## Table of defect formation energy, maximum shift of a host atom and maximum atomic spin moment for nickel vacancies

The table lists the defect formation energy, maximum shift of a host atom and maximum atomic spin moment of 14 nickel vacancies. All values were calculated with PBE in the unnamed plane-wave code.

| crystal | crystal structure | defect | defect formation energy (eV) | max. shift of a host atom (Å) | max. spin moment of an atom (μB) |
|---|---|---|---|---|---|
| FeNiPt | Cm | Ni vacancy (next to 3 Fe, 3 Ni and 6 Pt), cell of 35 atoms | 1.428 | 0.07 | 2.97 |
| FeNi4 | I4/m | Ni vacancy, cell of 29 atoms | 1.498 | 0.07 | 2.85 |
| Al2CoNi | P4/mmm | Ni vacancy, cell of 31 atoms | 1.107 | 0.05 | 0.56 |
| HfNiO3 | R-3 | Ni vacancy, cell of 39 atoms | 2.017 | 0.23 | 1.55 |
| FeNi6Os | C2/m | Ni vacancy (next to 2 Fe, 8 Ni and 2 Os), cell of 31 atoms | 1.549 | 0.07 | 2.97 |
| NiAu | R-3m | Ni vacancy, cell of 31 atoms | 0.817 | 0.16 | 0.57 |
| Fe3CoNi8 | Cmmm | Ni vacancy (site 1 of 3), cell of 23 atoms | 1.775 | 0.07 | 2.91 |
| Ni3Pt | Cu3Au type | Ni vacancy, cell of 31 atoms | 1.341 | 0.04 | 0.86 |
| Fe3Ni2 | C2/m | Ni vacancy, cell of 29 atoms | 1.827 | 0.05 | 2.68 |
| Fe2Ni3 | R-3m | Ni vacancy (next to 12 Ni), cell of 34 atoms | 1.554 | 0.03 | 2.56 |
| Ni3W2Si | P6_3/mmc | Ni vacancy, cell of 35 atoms | 1.803 | 0.12 | 0.14 |
| Fe2CoNi5 | Pmmm | Ni vacancy (site 4 of 4), cell of 31 atoms | 1.923 | 0.05 | 2.87 |
| NiPt3 | Cu3Au type | Ni vacancy, cell of 31 atoms | 0.612 | 0.02 | 0.90 |
| YNi5 | P6/mmm | Ni vacancy (8-fold site), cell of 35 atoms | 1.725 | 0.05 | 0.42 |

The Ni vacancy in Fe3Ni2 and the Ni vacancy in Ni3W2Si have nearly the same defect formation energy, 1.827 eV and 1.803 eV. Their maximum atomic spin moment differs clearly, 2.68 μB against 0.14 μB. Here the maximum atomic spin moment does not follow the defect formation energy in any clear pattern. The mean maximum atomic spin moment is 2.83 μB for the 7 crystals that contain iron. It is 0.71 μB for the remaining ones.